Crystals of the NiAs type compared by formation energy and lattice parameter a

This memo covers 9 crystals of the NiAs type. Their formation energy and lattice parameter a come from PET-OMat-S calculations run in UPET and are given in the table that follows.

| crystal | formation energy (eV/atom) | a (Å) |
|---|---|---|
| CoCu | 0.144 | 2.4910 |
| CoRh | 0.056 | 2.6521 |
| MnAs | -0.251 | 3.7238 |
| ZnSe | -0.388 | 3.8258 |
| InP | 0.072 | 3.8792 |
| NiBi | -0.006 | 4.1758 |
| CuBi | 0.128 | 4.4256 |
| NbTe | -0.022 | 4.5424 |
| NaSb | 0.150 | 4.9164 |

The largest lattice parameter a in the table belongs to NaSb, and the smallest lattice parameter a belongs to CoCu. In this table, formation energy and lattice parameter a show no clear relation to each other.